### Crystals of space group Pm-3m that contain carbon: shear modulus, formation energy, lattice parameter a and bulk modulus

Below are 8 crystals of space group Pm-3m that contain carbon. For each, shear modulus, formation energy, lattice parameter a and bulk modulus were calculated with LDA, using GPAW.

\begin{tabular}{lrrrr}
\hline
crystal & shear modulus (GPa) & formation energy (eV/atom) & a (Å) & bulk modulus (GPa) \\
\hline
HfNb3C4 & 222.40 & -0.75 & 4.45 & 318.3 \\
Hf3NbC4 & 211.96 & -0.94 & 4.54 & 285.4 \\
Ti3InC & 102.28 & -0.65 & 4.16 & 171.8 \\
Sc3InC & 92.23 & -0.77 & 4.45 & 113.6 \\
ScAg3C & 38.71 & 0.55 & 4.25 & 139.2 \\
YAg3C & 27.64 & 0.51 & 4.34 & 131.7 \\
HfAg3C & 26.08 & 0.87 & 4.25 & 161.4 \\
Ta3InC & 20.85 & -0.07 & 4.27 & 224.0 \\
\hline
\end{tabular}

Hf3NbC4 has the largest lattice parameter a in the table, 4.54 Å. The smallest lattice parameter a belongs to Ti3InC, with 4.16 Å. Crystals with a higher formation energy mostly have a smaller lattice parameter a. YAg3C and Ti3InC break the trend. The formation energy is higher for YAg3C (0.51 eV/atom) than for Ti3InC (-0.65 eV/atom). The lattice parameter a is larger for YAg3C (4.34 Å) than for Ti3InC (4.16 Å). The mean lattice parameter a is 4.41 Å for the 3 crystals that contain hafnium. It is 4.29 Å for the rest.